Crystals of three elements: calculated product of resistivity and mean free path, volume per atom and Drude plasma energy

We calculated the product of resistivity and mean free path, volume per atom and Drude plasma energy of 6 crystals of three elements at the PBEsol level with VASP 6.6.1. The values are listed in the table below.

<table>
<tr><th>crystal</th><th>structure</th><th>resistivity × mean free path (×10⁻¹⁶ Ω m²)</th><th>volume per atom (Å³)</th><th>Drude plasma energy (eV)</th></tr>
<tr><td>Ta2CuRu</td><td>P4mm</td><td>14.3</td><td>15.101</td><td>3.956</td></tr>
<tr><td>Sc2AsTe</td><td>R-3m</td><td>17.6</td><td>22.147</td><td>3.873</td></tr>
<tr><td>PdW2B2</td><td>Immm</td><td>16.7</td><td>11.201</td><td>3.647</td></tr>
<tr><td>Ca2LiAl</td><td>Heusler</td><td>21.1</td><td>26.677</td><td>2.822</td></tr>
<tr><td>Mo2Si3Ge</td><td>Amm2</td><td>53.4</td><td>13.675</td><td>2.347</td></tr>
<tr><td>TaAgW2</td><td>Cmm2</td><td>9.6</td><td>16.355</td><td>5.503</td></tr>
</table>

The data do not reveal any clear connection between the Drude plasma energy and the volume per atom. The values of volume per atom span the interval between 11.201 Å³, for PdW2B2, and 26.677 Å³, for Ca2LiAl.